We calculated the density of states near the Fermi level and Fermi velocity of 11 crystals of two elements with r2SCAN+rVV10 in VASP. The table gives the values. Structural relaxation had been carried out earlier with PBE, and the relaxed structures were used as given. Unlike the other columns, the mean atomic mass did not come from the calculations. It followed directly from the formula.

```
crystal   structure  DOS within 0.2 eV of the Fermi level (states/eV per atom)  mean atomic mass (u)  mean Fermi velocity (×10⁵ m/s)
AlCu      NiAs type                                                        0.2                    45                           9.065
V2Cl           C222                                                        0.9                    46                           2.515
Ni3Pd         Fm-3m                                                        1.0                    71                           3.501
TiSn          P-3m1                                                        0.8                    83                           3.075
CrTe      rock salt                                                        0.4                    90                           7.781
HfN        wurtzite                                                        0.7                    96                           3.766
HfN       rock salt                                                        0.3                    96                          10.934
TaN       NiAs type                                                        0.2                    97                           5.007
PtGe           R-3m                                                        0.4                   134                           3.122
GePb           R-3m                                                        0.5                   140                           7.719
InPt3    Cu3Au type                                                        0.7                   175                           4.022
```

TiSn and PtGe had nearly the same Fermi velocity (3.075 ×10⁵ m/s and 3.122 ×10⁵ m/s) but a clearly different density of states near the Fermi level: 0.8 states/eV per atom against 0.4 states/eV per atom. Crystals with a higher Fermi velocity mostly had a lower density of states near the Fermi level. Against this tendency, InPt3 had a higher Fermi velocity than PtGe (4.022 ×10⁵ m/s against 3.122 ×10⁵ m/s) but a density of states near the Fermi level that was higher (0.7 states/eV per atom against 0.4 states/eV per atom).